We calculated the band gap, volume per atom and formation energy of 20 crystals that contain oxygen with PBE+D3, using SIESTA. The results are shown in the table below. The column with the mean atomic mass is different from the others, because it depends only on the formula and not on any calculation. It is good to know that PBE+D3 tends to give band gaps smaller than those found by measurement.

```
crystal      structure  band gap (eV)  volume per atom (Å³)  mean atomic mass (u)  formation energy (eV/atom)
MgZnAl4O8        F-43m            4.4                   9.7                  23.3                      -2.911
BeO           wurtzite            7.5                   6.9                  12.5                      -2.790
Sr5CdO6           Pmmm            2.2                  16.4                  53.9                      -2.765
Mg5ZnO6         P4/mmm            2.9                   9.6                  23.6                      -2.718
Ba2Sr3CdO6        Pmm2            1.8                  17.8                  62.2                      -2.649
LuInO3            Pnma            2.4                  13.1                  67.6                      -2.646
LuInO3            C2/m            2.2                  14.0                  67.6                      -2.640
Al2Ga2SiO8        C2/m            3.2                  10.1                  26.9                      -2.587
MgSnO2            P4mm            1.4                  17.3                  43.8                      -1.856
P2O5              Fdd2            5.2                  12.5                  20.3                      -1.806
Cd2SnO4           Pbam            0.3                  13.1                  58.2                      -1.531
RbNaH2O2            Pm            2.6                  16.1                  23.7                      -1.395
CdSO4           Pmn2_1            2.9                  12.5                  34.7                      -1.337
CsRbO2            Pmmn            1.9                  24.4                  62.6                      -1.268
RbNaO2            Pmmn            1.8                  17.7                  35.1                      -1.174
CsRb3Na2O6        Pmm2            1.2                  20.6                  44.3                      -1.169
CsRb6Na5O12       Pmm2            1.5                  19.1                  39.7                      -1.167
CsClO3             R3m            4.8                  19.2                  43.3                      -0.976
RbClO3             R3m            4.7                  17.2                  33.8                      -0.949
Bi2SeO2           R-3m            1.0                  20.7                 105.8                      -0.733
```

- As a rule, crystals with a higher mean atomic mass have a smaller band gap, though the rule does not hold in every case.
- LuInO3 (Pnma) does not follow this pattern. Its mean atomic mass of 67.6 u is higher than the 43.8 u of MgSnO2, yet its band gap, 2.4 eV, is larger than that of MgSnO2 (1.4 eV).
- It is instructive to compare MgSnO2 with CsClO3. Their mean atomic mass is almost the same (43.8 u and 43.3 u), yet the band gap is 1.4 eV for MgSnO2 and 4.8 eV for CsClO3.
- Among these crystals, the band gap is largest for BeO, where it reaches 7.5 eV. It is smallest for Cd2SnO4, at 0.3 eV.